Calculations with PBEsol in the unnamed plane-wave code give the net spin moment per atom, volume per atom and density of the 12 crystals of 5 elements collected in the table.

| crystal | net moment per atom (μB) | volume per atom (Å³) | density (g/cm³) |
|---|---|---|---|
| TiZn3NiSiO8 (R3m) | 0.143 | 10.045 | 5.417 |
| Ba2CoCu2Se2O2 (I4/mmm) | 0.231 | 17.509 | 6.856 |
| KEuHfMoO6 (F-43m) | 0.684 | 12.845 | 7.259 |
| MnCuAgSnSe4 (I-4) | 0.590 | 24.293 | 5.647 |
| Ba2NiCu2Se2O2 (I4/mmm) | 0.060 | 17.563 | 6.832 |
| Fe6CoNi2Pd2Pt (Cm) | 1.665 | 12.071 | 10.539 |
| Na4AlGaNi2F14 (C2/m) | 0.182 | 12.020 | 3.592 |
| TiZnCu2Se2S2 (Ama2) | 0.030 | 19.747 | 4.860 |
| Mn2Co4WMoP4 (Pm) | 0.524 | 11.378 | 9.113 |
| SrCaZrRuO6 (I-4) | 0.200 | 12.437 | 5.554 |
| TbYZr2Cu4Ru4 (P3m1) | 0.485 | 16.075 | 9.372 |
| Mn2Fe2CoNiPt2 (Pc) | 1.740 | 12.563 | 12.050 |

Of all the crystals listed, Mn2Fe2CoNiPt2 has the largest net spin moment per atom (1.740 μB) and TiZnCu2Se2S2 the smallest (0.030 μB). By and large, density and net spin moment per atom rise together in this table, with a higher density usually meaning a larger net spin moment per atom.

An exception is Ba2CoCu2Se2O2: its density is higher than that of MnCuAgSnSe4 (6.856 g/cm³ against 5.647 g/cm³), yet its net spin moment per atom is smaller (0.231 μB against 0.590 μB). Among the crystals listed, 4 contain cobalt. Their net spin moment per atom averages 1.040 μB, compared with 0.297 μB for the others.